## Calculated minimum direct gap, formation energy and density of crystals of two elements

Each row gives minimum direct gap, formation energy and density for one of 15 crystals of two elements. The values come from LAK calculations in VASP.

```
crystal	minimum direct gap (eV)	formation energy (eV/atom)	density (g/cm³)
SrSe (rock salt)	3.429	-2.31	4.4
GaN (wurtzite)	2.502	-0.70	5.9
SiSn (wurtzite)	0.745	0.20	4.3
CaS (rock salt)	3.915	-2.47	2.5
OsS2 (Pa-3)	0.798	-0.44	9.2
CaTe (rock salt)	3.242	-1.74	4.2
HfO2 (P4_2/nmc)	5.540	-3.90	10.4
SiO2 (P6_422)	6.226	-3.06	2.4
Si3Ge5 (Cm)	0.702	0.05	4.1
Pb2O3 (P2_1/c)	1.454	-1.27	9.5
Si5Ge3 (P3m1)	0.950	0.05	3.4
SiO2 (P6_222)	6.231	-3.06	2.5
Si2Sn (Imm2)	1.177	0.16	3.8
Al2O3 (R3m)	5.336	-3.24	3.7
ZrO2 (P4_2/nmc)	4.765	-3.80	5.8
```

Where the formation energy is higher, the minimum direct gap is mostly smaller. SiO2 (P6_422) and ZrO2 go against this tendency. SiO2 (P6_422) has the higher formation energy of the two (-3.06 eV/atom against -3.80 eV/atom). Yet its minimum direct gap is larger: 6.226 eV against 4.765 eV.